Table: maximum shift of a host atom and gap between filled and empty levels of oxygen interstitials in crystals that contain oxygen

This table holds the calculated maximum shift of a host atom and gap between filled and empty levels of 16 oxygen interstitials in crystals that contain oxygen. The calculations were done in VASP 6.6.1 at the PBE level.

```
crystal    crystal structure                                                                      defect  max. shift of a host atom (Å)  gap between filled and empty levels (eV)
SiO2                  P6_322                                            O interstitial, cell of 37 atoms                          0.304                                     0.000
TeO2                P4_12_12                                            O interstitial, cell of 25 atoms                          0.329                                     1.993
HfWO5                   Pmma                                            O interstitial, cell of 29 atoms                          0.372                                     0.000
ScInCu2O4               P2/m                                            O interstitial, cell of 33 atoms                          0.373                                     0.505
SrHfO3      cubic perovskite                                            O interstitial, cell of 41 atoms                          0.388                                     0.425
NaNiO2                  C2/m                                            O interstitial, cell of 37 atoms                          0.390                                     0.000
MgCdW2O8                  P2                                            O interstitial, cell of 25 atoms                          0.513                                     2.439
NaInO2                  R-3m  O interstitial, +2.4% biaxial strain in the (0001) plane, cell of 29 atoms                          0.577                                     1.279
ZrO2                  rutile                                            O interstitial, cell of 25 atoms                          0.586                                     3.655
Mg3ZnO4                 R-3m                                            O interstitial, cell of 33 atoms                          0.635                                     2.944
Zn2GeSnO6                 R3                                            O interstitial, cell of 41 atoms                          0.642                                     0.915
ZnO                rock salt                                            O interstitial, cell of 33 atoms                          0.703                                     0.877
Al2O3                   R-3c                                            O interstitial, cell of 41 atoms                          0.734                                     4.669
LaScTa2O8                 Cm                                            O interstitial, cell of 25 atoms                          0.755                                     3.216
HfGeO4                I4_1/a                                            O interstitial, cell of 25 atoms                          0.874                                     3.971
Zr3HfO8                I-42m                                            O interstitial, cell of 25 atoms                          0.907                                     4.025
```

On the whole, a larger maximum shift of a host atom tends to come with a larger gap between filled and empty levels. This does not hold for the O interstitial in NaNiO2 and the O interstitial in TeO2. The maximum shift of a host atom of the O interstitial in NaNiO2 is larger (0.390 Å against 0.329 Å), but its gap between filled and empty levels of 0.000 eV is smaller than the 1.993 eV of the O interstitial in TeO2. Although the O interstitial in NaInO2 and the O interstitial in ZrO2 are close in maximum shift of a host atom, at 0.577 Å and 0.586 Å, their gap between filled and empty levels is quite different (1.279 eV and 3.655 eV). The largest maximum shift of a host atom in the table belongs to the O interstitial in Zr3HfO8, with 0.907 Å, and the smallest to the O interstitial in SiO2, with 0.304 Å.